Data for crystals that contain rubidium: calculated shear modulus and elastic constant C44

Listed here are 10 crystals that contain rubidium with their shear modulus and elastic constant C44. These are calculated values, obtained with MACE-MPA-0 in MACE 0.3.16, not measurements.

| crystal | shear modulus (GPa) | C44 (GPa) |
|---|---|---|
| RbLuSO (R3m) | 36.3 | 28.6 |
| RbLiTi4O8 (F-43m) | 25.7 | 33.9 |
| RbTaCuN2 (P-4m2) | 16.3 | 6.3 |
| Rb4ZrSe4 (P-43m) | 8.5 | 7.6 |
| Rb2PtH4 (I4/mmm) | 7.8 | 8.0 |
| RbPbBr3 (cubic perovskite) | 7.0 | 3.4 |
| Rb2PtBr6 (Fm-3m) | 6.3 | 5.1 |
| Rb2SnBr6 (Fm-3m) | 5.0 | 4.8 |
| Rb5AuSb2 (R-3m) | 4.4 | 1.3 |
| Rb4VS4 (P-43m) | 4.4 | 2.3 |

The highest elastic constant C44 in the table belongs to RbLiTi4O8 (33.9 GPa). The lowest elastic constant C44 belongs to Rb5AuSb2 (1.3 GPa). The shear modulus and the elastic constant C44 tend to go together here. Where the shear modulus is higher, the elastic constant C44 is mostly higher as well. Compare RbTaCuN2 with Rb2PtH4: the shear modulus of RbTaCuN2 is higher (16.3 GPa against 7.8 GPa), while its elastic constant C44 is lower (6.3 GPa against 8.0 GPa). This runs against the tendency.